For this exercise we computed the mean nearest-neighbour distance and surface energy of 10 films that contain selenium with PET-OMat-S, using UPET 0.3.1, and collected the results in the following table.

```
crystal	crystal structure	film	mean nearest-neighbour distance (Å)	surface energy (J/m²)
SnSe(001)	rock salt	15.1 Å	2.89	0.14
MgPb2Te2Se(110)	I4mm	6.3 Å	2.86	0.10
InSe(110)	rock salt	8.4 Å	2.84	0.19
Bi2Sb2Te3Se3(010)	Cm	4.2 Å	2.70	0.14
Pb6SeS5(100)	C2/m	6.4 Å	2.68	0.46
MgPbSe2(11-20)	R-3m	8.1 Å	2.66	0.29
ZrSe2(100)	Pca2_1	13.3 Å	2.62	0.64
CdSe(10-10)	wurtzite	3.8 Å	2.61	0.20
Mg2SeS(11-20)	P3m1	6.2 Å	2.44	0.48
Zn4CdSe5(11-20)	R3m	4.1 Å	2.42	0.21
```

If you plot the surface energy against the mean nearest-neighbour distance, most points follow a falling trend, so a larger mean nearest-neighbour distance usually means a lower surface energy. Not every pair follows the trend. Compare Pb6SeS5(100) and CdSe(10-10): the mean nearest-neighbour distance is 2.68 Å for Pb6SeS5(100) and 2.61 Å for CdSe(10-10), while the surface energy is 0.46 J/m² and 0.20 J/m², so here the surface energy is higher for the crystal whose mean nearest-neighbour distance is larger.